## Crystals with the wurtzite structure that contain sulfur, calculated lattice parameter c and volume per atom

UPET calculations with PET-OMat-S give the lattice parameter c and volume per atom listed here for 8 crystals with the wurtzite structure that contain sulfur.

\begin{tabular}{lrr}
\hline
crystal & c (Å) & volume per atom (Å³) \\
\hline
HgS & 6.918 & 27.0 \\
CdS & 6.832 & 26.2 \\
MgS & 6.475 & 23.1 \\
ZrS & 8.098 & 21.7 \\
ZnS & 6.305 & 20.2 \\
PtS & 6.871 & 19.2 \\
NiS & 6.117 & 15.8 \\
BeS & 5.667 & 14.5 \\
\hline
\end{tabular}

The largest lattice parameter c belongs to ZrS (8.098 Å), the smallest to BeS (5.667 Å). Where the lattice parameter c is larger, the volume per atom is usually larger too. The trend fails for ZrS against CdS. Lattice parameter c: 8.098 Å and 6.832 Å. Volume per atom: 21.7 Å³ and 26.2 Å³. So ZrS has the larger lattice parameter c, yet its volume per atom is smaller. A further exception: PtS has a larger lattice parameter c than MgS, 6.871 Å against 6.475 Å, but its volume per atom is smaller, 19.2 Å³ against 23.1 Å³. HgS and PtS have nearly the same lattice parameter c, 6.918 Å and 6.871 Å, but their volume per atom differs clearly: 27.0 Å³ against 19.2 Å³. Going down the group, the lattice parameter c increases at every step: ZnS 6.305 Å, CdS 6.832 Å, HgS 6.918 Å.